**Crystals that contain cadmium, computed band gap, density and mean nearest-neighbour distance**

10 crystals that contain cadmium are listed below with their band gap, density and mean nearest-neighbour distance. All values were calculated with LDA in the unnamed code.

| crystal | band gap (eV) | density (g/cm³) | mean nearest-neighbour distance (Å) |
|---|---|---|---|
| Cd2Au (I4/mcm) | 0.0 | 11.95 | 2.7890 |
| MgCd2Hg2Te3S2 (Cm) | 0.0 | 6.34 | 2.5959 |
| ZnCdTe2 (R3m) | 0.7 | 6.02 | 2.6436 |
| MnCdO2 (P3m1) | 0.0 | 6.01 | 2.0106 |
| Zn3BeCd4Te8 (Pm) | 0.9 | 5.99 | 2.5982 |
| ZnCd3Te2Se2 (Cmm2) | 0.4 | 5.97 | 2.5528 |
| Sc2CdSnO6 (P-6m2) | 0.0 | 5.48 | 2.0251 |
| Al2CdSnO6 (P-6m2) | 0.0 | 5.36 | 1.9750 |
| MgCdO2 (I-42d) | 1.2 | 5.27 | 2.0031 |
| Mg5CdSe6 (P3m1) | 1.7 | 3.82 | 2.5489 |

The largest mean nearest-neighbour distance belongs to Cd2Au, at 2.7890 Å. The smallest mean nearest-neighbour distance belongs to Al2CdSnO6, at 1.9750 Å. A higher density mostly goes with a larger mean nearest-neighbour distance in this table.

Compare MnCdO2 and ZnCd3Te2Se2: density 6.01 g/cm³ against 5.97 g/cm³, mean nearest-neighbour distance 2.0106 Å against 2.5528 Å. Despite the higher density, MnCdO2 has the smaller mean nearest-neighbour distance. The same holds for Al2CdSnO6 against Mg5CdSe6: density 5.36 g/cm³ against 3.82 g/cm³, hence higher for Al2CdSnO6, while the mean nearest-neighbour distance of Al2CdSnO6 (1.9750 Å) is smaller than the 2.5489 Å of Mg5CdSe6. Similar density, different mean nearest-neighbour distance: ZnCdTe2 with 6.02 g/cm³ and 2.6436 Å, MnCdO2 with 6.01 g/cm³ and 2.0106 Å.